Calculated Debye temperature, volume per atom and Poisson's ratio for crystals of space group P4/mmm

Calculated Debye temperature, volume per atom and Poisson's ratio for 13 crystals of space group P4/mmm. Method PET-MAD-S 1.6, program UPET.

| crystal | elastic Debye temperature (K) | volume per atom (Å³) | Poisson's ratio |
|---|---|---|---|
| Sc2InN3 | 697 | 11.75 | 0.216 |
| LuYN2 | 537 | 13.98 | 0.161 |
| YSc2P3 | 519 | 20.30 | 0.199 |
| CsWN2F | 495 | 14.36 | 0.186 |
| VZn6Mo | 425 | 13.70 | 0.258 |
| HfAl | 325 | 18.41 | 0.268 |
| CsNaF2 | 230 | 22.05 | 0.311 |
| Sn2TeSe | 205 | 30.06 | 0.276 |
| CsKF2 | 203 | 23.66 | 0.307 |
| CsRbF2 | 195 | 24.94 | 0.294 |
| Ba2SbI | 165 | 44.13 | 0.272 |
| LaSnPb2 | 135 | 29.25 | 0.341 |
| CuAgCl2 | 129 | 19.11 | 0.451 |

Crystals with a higher Poisson's ratio mostly have a lower Debye temperature. Exception: CsNaF2 has the higher Poisson's ratio (0.311 vs 0.272 for Ba2SbI), but its Debye temperature is higher (230 K vs 165 K). The 3 crystals that contain nitrogen average 576 K in Debye temperature. The others average 253 K. Down the group, Debye temperature falls at each step: CsNaF2 230 K, CsKF2 203 K, CsRbF2 195 K.